Table of Fermi velocity and formation energy, calculated with LDA in Quantum ESPRESSO 7.5, covering 15 crystals of space group R-3m. The mean atomic mass needs no calculation beyond the formula.

```
crystal  mean Fermi velocity (×10⁵ m/s)  mean atomic mass (u)  formation energy (eV/atom)
ZnAu3                            10.368                 164.1                      -0.093
MnW3                              4.675                 151.6                       0.127
AgSbTe2                           8.099                 121.2                      -0.068
Hf2AsC                            6.047                 111.0                      -1.007
HfTaC2                            7.522                  95.9                      -0.900
NiRu                              3.871                  79.9                       0.172
ZrHfN2                            8.916                  74.4                      -2.202
Mo2N                              4.208                  68.6                      -0.541
MgCd                             12.392                  68.4                      -0.073
ZnCu3                            10.426                  64.0                      -0.030
TiWC2                             6.142                  63.9                      -0.529
ZrMoSi2                           3.382                  60.8                      -0.303
AlNi                              6.712                  42.8                      -0.424
ZrTiN2                            6.993                  41.8                      -2.143
V2CO                              4.165                  32.5                      -1.395
```

The mean atomic mass does not follow the Fermi velocity in any obvious way across these crystals. Similar Fermi velocity, different mean atomic mass: ZnAu3 has 10.368 ×10⁵ m/s and 164.1 u, ZnCu3 has 10.426 ×10⁵ m/s and 64.0 u. The highest Fermi velocity in the table is that of MgCd (12.392 ×10⁵ m/s), the lowest that of ZrMoSi2 (3.382 ×10⁵ m/s).